## Table of ionisation energy, electron affinity and minimum direct gap for single layers

This table gives the ionisation energy, electron affinity and minimum direct gap of 7 single layers. The values are results of calculations with HSE06 in VASP. The crystal structures had been relaxed beforehand with r2SCAN+rVV10.

\begin{tabular}{lrrr}
\hline
crystal & ionisation energy (eV) & electron affinity (eV) & minimum direct gap (eV) \\
\hline
SnSe & 4.73 & 3.1 & 1.730 \\
WTe2 & 5.01 & 3.5 & 1.463 \\
Tl2O & 5.18 & 3.8 & 1.396 \\
PbIF & 7.17 & 4.0 & 3.636 \\
SnO & 5.95 & 2.6 & 3.679 \\
PtSnSe4 & 6.05 & 4.5 & 1.946 \\
Hf2TiS6 & 6.75 & 5.2 & 2.094 \\
\hline
\end{tabular}

At the top of the range lies Hf2TiS6, with an electron affinity of 5.2 eV. At the bottom lies SnO, with 2.6 eV. On the whole, the ionisation energy is higher where the electron affinity is larger. This is a tendency, not a law. Not every pair follows this. WTe2 has an electron affinity of 3.5 eV, and SnO one of 2.6 eV. The ionisation energy of WTe2 is lower, however, at 5.01 eV compared with 5.95 eV.